Here we have 16 point defects in crystals that contain oxygen, and for each of them the defect formation energy, maximum shift of a host atom and maximum gap near the Fermi level as calculated with r2SCAN+rVV10. The calculations were run in the unnamed code.

```
crystal,crystal structure,defect,defect formation energy (eV),max. shift of a host atom (Å),max. gap near the Fermi level (eV)
Mg2ZnCdO4,P4/mmm,"Cd-on-Zn antisite, cell of 32 atoms",0.58,0.12,0.996
ScZn3AlO6,R3m,"Al-on-Zn antisite (site 2 of 3), cell of 33 atoms",-2.02,0.23,2.612
CrFeO3,R-3,"Cr vacancy, cell of 39 atoms",6.89,0.21,0.471
ScAl3O6,R3,"O vacancy (site 1 of 2), cell of 39 atoms",7.44,0.05,2.922
Zn2SiO4,I-42d,"Zn vacancy, cell of 27 atoms",7.26,0.11,3.461
PbTiO3,P4mm,"Pb-on-Ti antisite, +2% biaxial strain in the (001) plane, cell of 40 atoms",7.81,0.21,2.232
MgZn3Cd2O6,Cm,"Cd-on-Zn antisite (site 1 of 3), cell of 36 atoms",1.12,0.20,0.825
CaTi2PbO6,P4mm,"Pb-on-Ca antisite, cell of 40 atoms",4.21,0.15,2.312
TiO2,Fd-3m,"Ti vacancy, cell of 23 atoms",9.02,0.05,2.928
Li2VAlO4,Pmmn,"Li-on-V antisite, cell of 32 atoms",-0.23,0.23,1.360
MgZn2O3,Cm,"O vacancy (site 2 of 6), cell of 35 atoms",4.72,0.23,2.306
ScZn3GaO6,R3m,"O vacancy (site 1 of 6), cell of 32 atoms",4.61,0.13,2.365
YTaO4,P2/c,"O vacancy (3-fold site), cell of 23 atoms",7.01,0.20,2.950
La3YO6,P3m1,"La vacancy (site 1 of 3), cell of 39 atoms",13.51,1.27,3.276
Mg2SiO4,spinel,"Mg vacancy, cell of 55 atoms",9.07,0.14,5.547
Y2ScAlO6,R3,"Y vacancy (site 2 of 2), cell of 39 atoms",13.63,0.34,4.815
```

The maximum gap near the Fermi level and the defect formation energy tend to move together. A larger maximum gap near the Fermi level usually comes with a higher defect formation energy, but not in every case. The tendency does not always hold. For the Al-on-Zn antisite in ScZn3AlO6 the maximum gap near the Fermi level is 2.612 eV, for the Cr vacancy in CrFeO3 it is 0.471 eV. The defect formation energy of the Al-on-Zn antisite in ScZn3AlO6 is -2.02 eV, which is lower than the 6.89 eV of the Cr vacancy in CrFeO3. Averaged over the 3 crystals that contain yttrium, the maximum gap near the Fermi level comes to 3.680 eV. For the remaining crystals the mean is 2.334 eV. We treat the defects as neutral, with energies for atoms exchanged with the pure elements.